Films that contain phosphorus: band gap and ionisation energy

The band gap and ionisation energy of 13 films that contain phosphorus were calculated with r2SCAN, using GPAW, and are given in the table. Relaxation of the structures was done earlier, with PBEsol.

| crystal | crystal structure | film | band gap (eV) | ionisation energy (eV) |
|---|---|---|---|---|
| Ga2AsP(11-20) | R3m | 7.8 Å | 1.38 | 5.4 |
| Al3As2P(11-20) | P3m1 | 4.0 Å | 2.34 | 6.0 |
| AlTlAsP(11-20) | P3m1 | 10.3 Å | 0.86 | 5.1 |
| Al2GaInP4(010) | Cm | 9.8 Å | 1.33 | 5.8 |
| InP(110) | zinc blende | 6.2 Å | 0.81 | 5.4 |
| Al2GaAs2P(11-20) | P3m1 | 7.9 Å | 1.44 | 5.6 |
| GaInP2(11-20) | P3m1 | 6.0 Å | 1.32 | 5.7 |
| Al3AsP2(11-20) | P3m1 | 9.8 Å | 1.20 | 5.8 |
| BP(10-10) | wurtzite | 11.0 Å | 0.70 | 5.1 |
| AlGaInP3(11-20) | P3m1 | 7.9 Å | 1.63 | 5.7 |
| AlGaSbP(11-20) | P3m1 | 6.1 Å | 0.63 | 5.3 |
| AlGaPN(11-20) | P3m1 | 7.0 Å | 1.48 | 5.6 |
| Ba5P4(001) | Pnma | 8.4 Å | 1.05 | 2.1 |

On the whole, ionisation energy follows band gap: the larger the band gap, the higher the ionisation energy, with exceptions. Al2GaAs2P(11-20) and Al3AsP2(11-20) go against this: Al2GaAs2P(11-20) has the larger band gap (1.44 eV against 1.20 eV) but the lower ionisation energy (5.6 eV against 5.8 eV).